Table: minimum optical phonon frequency and lattice parameter a of crystals of space group I4mm that contain nitrogen

The table below lists 9 crystals of space group I4mm that contain nitrogen with their minimum optical phonon frequency and lattice parameter a. All values were calculated with PBEsol in Quantum ESPRESSO.

| crystal | min. optical phonon at Γ (cm⁻¹) | a (Å) |
|---|---|---|
| HfTiN2O | 174.6 | 3.87 |
| YScGaN3 | -170.7 | 3.21 |
| Hf2NbC2N | 134.5 | 3.19 |
| ZrHfN2O | 167.2 | 3.98 |
| Hf2NbCN2 | 130.0 | 3.17 |
| ZrHf2C2N | 136.2 | 3.25 |
| ScAlGaN3 | 140.1 | 3.04 |
| HfGeN2O | 144.7 | 3.81 |
| Ti2NbCN2 | 187.4 | 3.04 |

Knowing the lattice parameter a of a crystal here does not tell you much about its minimum optical phonon frequency. Splitting the table helps here: the 3 crystals that contain oxygen have an average lattice parameter a of 3.89 Å, the other crystals one of 3.15 Å. YScGaN3 has a lattice parameter a of 3.21 Å and Hf2NbC2N one of 3.19 Å, nearly the same. The minimum optical phonon frequency, however, comes out as -170.7 cm⁻¹ for YScGaN3 and 134.5 cm⁻¹ for Hf2NbC2N.

A negative number in the phonon table stands for an imaginary frequency. It tells us that the structure is not stable in this form. These calculations say nothing about whether every crystal here can be made, and some are known only on paper.